The table holds 9 crystals of three elements with their Poisson's ratio, Young's modulus and volume per atom, all calculated with PET-OMat-S using UPET.

| crystal | structure | Poisson's ratio | Young's modulus (GPa) | volume per atom (Å³) |
|---|---|---|---|---|
| CrFeB8 | C2/m | 0.184 | 507.1 | 7.4 |
| Mn2Co5Pt | P4/mmm | 0.198 | 284.4 | 11.4 |
| CrAlFe2 | Heusler | 0.267 | 270.3 | 11.3 |
| TaCrC2 | P-6 | 0.347 | 269.9 | 10.6 |
| Co2PdPt | Cmmm | 0.259 | 222.4 | 13.4 |
| ScBiN2 | C2/m | 0.233 | 212.6 | 14.3 |
| Co2NiCu | Pmm2 | 0.325 | 199.1 | 11.1 |
| Al3As2P | Cm | 0.258 | 104.1 | 22.6 |
| LaGaAu | P6_3/mmc | 0.336 | 65.1 | 23.9 |

As a rough rule, a higher Young's modulus comes with a smaller volume per atom in these crystals. I note Mn2Co5Pt as an exception. Against TaCrC2, it has the higher Young's modulus (284.4 GPa against 269.9 GPa), while its volume per atom is larger (11.4 Å³ against 10.6 Å³). There is one more case of this kind. Although the Young's modulus of Co2PdPt (222.4 GPa) is higher than that of Co2NiCu (199.1 GPa), the volume per atom of Co2PdPt is larger, 13.4 Å³ compared with 11.1 Å³ for Co2NiCu. I split the table: the 3 crystals that contain chromium average 349.1 GPa in Young's modulus, the remaining ones 181.3 GPa.